**Calculated density of states near the Fermi level and work function for single layers that contain selenium**

Below you will find 16 single layers that contain selenium with their density of states near the Fermi level and work function, all of them computed with PBEsol in VASP 6.6.1.

```
crystal      DOS within 0.2 eV of the Fermi level (states/eV per atom)  work function (eV)
Ta3SnSe8                                                           0.4               4.966
ZrTiSe4                                                            0.2               5.372
TiTeSe                                                             0.4               5.248
NbFeSe4                                                            0.3               4.739
Hf3VSe7S                                                           0.4               5.508
VSbSe4                                                             0.5               5.254
HfGe3Se6S2                                                         0.3               5.831
Nb2PdSe6                                                           0.2               5.215
Ti2Se3S                                                            0.2               5.418
Ti3Se4S2                                                           0.3               5.415
GeSn2Te4Se2                                                        0.4               5.156
HfSn2Te4Se2                                                        0.2               5.200
Cd2TeSe                                                            0.2               4.745
WMoSe6                                                             0.4               4.934
Hf2TiSe6                                                           0.2               5.252
Hf4MoSe10                                                          0.5               5.407
```

The smallest work function belongs to NbFeSe4, at 4.739 eV. The largest belongs to HfGe3Se6S2, at 5.831 eV. In this table, the density of states near the Fermi level and the work function are not related in any clear way. If you separate the 4 crystals that contain sulfur from the others, the mean work function comes to 5.543 eV for them and 5.124 eV for the rest.